**The Poisson's ratio, elastic constant C44, minimum optical phonon frequency and Debye temperature of crystals of space group I-4m2 from calculation**

The following table gives 11 crystals of space group I-4m2 together with their Poisson's ratio, elastic constant C44, minimum optical phonon frequency and Debye temperature, as obtained from PBEsol calculations run in VASP 6.6.1.

| crystal | Poisson's ratio | C44 (GPa) | min. optical phonon at Γ (cm⁻¹) | elastic Debye temperature (K) |
|---|---|---|---|---|
| GaIn2N3 | 0.310 | 93 | 101.6 | 428.73 |
| Si5C | 0.248 | 86 | 118.7 | 674.57 |
| MgZn4O5 | 0.368 | 66 | 81.0 | 414.06 |
| AlB2Sb3 | 0.240 | 57 | 59.0 | 368.16 |
| Si3Ge5Sn2 | 0.237 | 51 | 40.3 | 345.29 |
| Be2CdS3 | 0.294 | 46 | 85.5 | 424.00 |
| Zn2BeSe3 | 0.289 | 45 | 64.8 | 314.48 |
| ScTaO4 | 0.358 | 32 | 108.9 | 427.63 |
| Cd3Se2S | 0.368 | 23 | 39.7 | 192.40 |
| MgHg4Se5 | 0.371 | 21 | 19.1 | 154.98 |
| SrLiGaP2 | 0.291 | 15 | 83.0 | 334.86 |

If you sort the table by Debye temperature, you will find that a higher Debye temperature generally means a higher elastic constant C44. ScTaO4 and AlB2Sb3 are an example that does not fit. Although the Debye temperature of ScTaO4 is higher (427.63 K, versus 368.16 K for AlB2Sb3), its elastic constant C44 is lower (32 GPa, versus 57 GPa). Another exception is found with SrLiGaP2 and Cd3Se2S. SrLiGaP2 has the higher Debye temperature of the two (334.86 K against 192.40 K), yet its elastic constant C44 is lower than that of Cd3Se2S (15 GPa against 23 GPa).